### Distance to the site's neighbours, maximum gap near the Fermi level and change in volume per atom for a set of point defects in crystals that contain aluminium

We calculate the distance to the site's neighbours, maximum gap near the Fermi level and change in volume per atom of 15 point defects in crystals that contain aluminium. We use r2SCAN and run the calculations in the unnamed plane-wave code. The table below shows the results.

| crystal | crystal structure | defect | mean distance to neighbours (Å) | max. gap near the Fermi level (eV) | change in volume (%) |
|---|---|---|---|---|---|
| Al2GaAsP2 | I-4m2 | 5.56% Pb | 2.6759 | 1.095 | 1.561 |
| Al2InSbAs2 | P3m1 | 11.1% Se | 2.6631 | 0.340 | -0.809 |
| Mg2AlAgTe4 | I-42m | Zn-doped, cell of 40 atoms | 2.6451 | 2.258 | -0.180 |
| AlInSbP | R3m | 14.3% S | 2.6251 | 0.342 | 1.162 |
| Al2Ru | Fddd | 6.25% Si | 2.6098 | 0.368 | -0.439 |
| AlGa2InSb4 | Pmm2 | 12.5% Ge | 2.5599 | 0.451 | -2.762 |
| Y2ScAlN4 | R-3m | Si-doped, cell of 32 atoms | 2.5431 | 0.573 | 8.680 |
| Al2SbAs | P3m1 | 16.7% Zn | 2.5042 | 0.534 | -0.533 |
| TiAl2O5 | Cmcm | Se-doped, cell of 48 atoms | 2.3596 | 2.404 | 5.449 |
| Al4SnO8 | C2/m | 25% Pb | 2.3536 | 2.434 | 13.768 |
| Al4CO4 | Cmc2_1 | 6.25% S | 2.1965 | 2.562 | 2.264 |
| GaAlN2 | R-3m | 25% Ge | 2.1365 | 0.962 | 2.603 |
| LaAlO3 | R-3c | Ag-doped, cell of 40 atoms | 2.0911 | 2.977 | 3.597 |
| AlGaO3 | R3c | Ge-doped, cell of 40 atoms | 2.0402 | 3.926 | 2.233 |
| Al3InO6 | R3 | Ga-doped, cell of 40 atoms | 1.9925 | 4.343 | 0.636 |

Crystals with a larger distance to the site's neighbours mostly have a smaller maximum gap near the Fermi level. Al2Ru with 6.25% Si has a distance to the site's neighbours of 2.6098 Å and a maximum gap near the Fermi level of 0.368 eV. Al2GaAsP2 with 5.56% Pb has a larger distance to the site's neighbours, 2.6759 Å. Its maximum gap near the Fermi level, 1.095 eV, is nonetheless larger. This pair goes against the trend. The maximum gap near the Fermi level ranges from 0.340 eV for Al2InSbAs2 with 11.1% Se to 4.343 eV for Ga-doped Al3InO6. Al2InSbAs2 with 11.1% Se and Zn-doped Mg2AlAgTe4 have nearly the same distance to the site's neighbours, 2.6631 Å and 2.6451 Å. Their maximum gap near the Fermi level differs clearly: 0.340 eV against 2.258 eV. Group the crystals. Those that contain oxygen (6 of them) average 3.108 eV in maximum gap near the Fermi level. The remaining ones average 0.769 eV.